### Crystals that contain arsenic: Poisson's ratio, estimated Vickers hardness and transverse speed of sound

For 14 crystals that contain arsenic I have put together the Poisson's ratio, estimated Vickers hardness and transverse speed of sound below. None of these numbers are measured. They come from PET-OMat-S calculations run in UPET 0.3.1.

| crystal | structure | Poisson's ratio | estimated Vickers hardness (GPa) | transverse speed of sound (km/s) |
|---|---|---|---|---|
| In7AsP6 | R3m | 0.275 | 4.5 | 2.526 |
| B3SbAsP | Cm | 0.162 | 16.1 | 4.636 |
| Al3AsPN | Imm2 | 0.259 | 8.2 | 4.128 |
| Al3SbAsP | Cm | 0.258 | 5.6 | 3.268 |
| AlGa3Sb2As2 | Fmm2 | 0.238 | 5.0 | 2.611 |
| Ga4In2As3P3 | P1 | 0.253 | 5.4 | 2.756 |
| Al3GaB2As4P2 | Cm | 0.254 | 7.6 | 3.612 |
| InBAsP | Ima2 | 0.281 | 6.4 | 2.929 |
| Al2InAs2N | Imm2 | 0.297 | 5.7 | 2.886 |
| Al3GaSbAs3 | Ima2 | 0.247 | 5.4 | 2.955 |
| B6As2PN3 | P31m | 0.243 | 17.5 | 5.264 |
| In6As5P | Cm | 0.268 | 4.1 | 2.277 |
| AlGa4InAs5P | Cm | 0.247 | 5.5 | 2.779 |
| Al3Ga3Sb4As2 | Pmm2 | 0.243 | 4.7 | 2.613 |

The Poisson's ratio ranges from 0.162 for B3SbAsP up to 0.297 for Al2InAs2N. In this table the transverse speed of sound and the Poisson's ratio show no clear relation to each other.